In this table, 9 crystals of four elements appear with their mean nearest-neighbour distance and minimum optical phonon frequency. None of the numbers were measured. All were calculated with MACE-MPA-0 in MACE 0.3.16.

| crystal | structure | mean nearest-neighbour distance (Å) | min. optical phonon at Γ (cm⁻¹) |
|---|---|---|---|
| Sn4Te2SeS | P2/m | 3.034 | -50 |
| Ta4CoRuMo2 | R-3m | 2.737 | 111 |
| NaAlCuS3 | Imm2 | 2.320 | -245 |
| GaInBP3 | Cm | 2.219 | 42 |
| ZrNbVN3 | Imm2 | 2.154 | -82 |
| Sr2TiMnO6 | P4/mmm | 2.102 | 10 |
| Ga2InBiO6 | P-3m1 | 2.034 | 63 |
| Lu3GeN3O2 | Fmm2 | 2.008 | -71 |
| Mg2ZnCuO4 | Amm2 | 1.960 | 60 |

At the top end of the mean nearest-neighbour distance range stands Sn4Te2SeS with 3.034 Å. The bottom end is Mg2ZnCuO4 with 1.960 Å. Sorting the entries by minimum optical phonon frequency does not put them in any recognisable order of mean nearest-neighbour distance. Phonon frequencies below zero in this table are imaginary frequencies written with a minus sign. They show that the structure is not stable in this form. Whether every crystal listed here can actually be made is not something these calculations show, and some are known only on paper.